**Table of band gap and maximum atomic spin moment for crystals of space group P-6m2**

Calculations with PBE+rVV10L, carried out in VASP 6.6.1, gave the band gap and maximum atomic spin moment of 7 crystals of space group P-6m2 shown in the table. Prior to these calculations, the structures were relaxed with PBE. Unlike the other columns, the mean atomic mass was derived from the chemical formula rather than from the calculations.

```
crystal    mean atomic mass (u)  band gap (eV)  max. spin moment of an atom (μB)
CoCu2Se3                   70.5           0.00                              1.67
NiCu2Se3                   70.4           0.00                              0.43
MnAl9CdMo                  42.2           0.00                              1.29
Mn2BiCl                    88.6           0.17                              4.03
Mn2PCl                     44.1           0.43                              3.68
Mn2SbCl                    66.8           0.47                              3.98
Mn2AsCl                    55.1           0.60                              3.91
```

A tendency was seen for the maximum atomic spin moment to be larger in crystals with a larger band gap. Compared with Mn2BiCl, Mn2AsCl had a larger band gap (0.60 eV against 0.17 eV) but a smaller maximum atomic spin moment (3.91 μB against 4.03 μB), contrary to the trend. The largest maximum atomic spin moment in the set belonged to Mn2BiCl, at 4.03 μB, while NiCu2Se3 had the smallest maximum atomic spin moment, at 0.43 μB.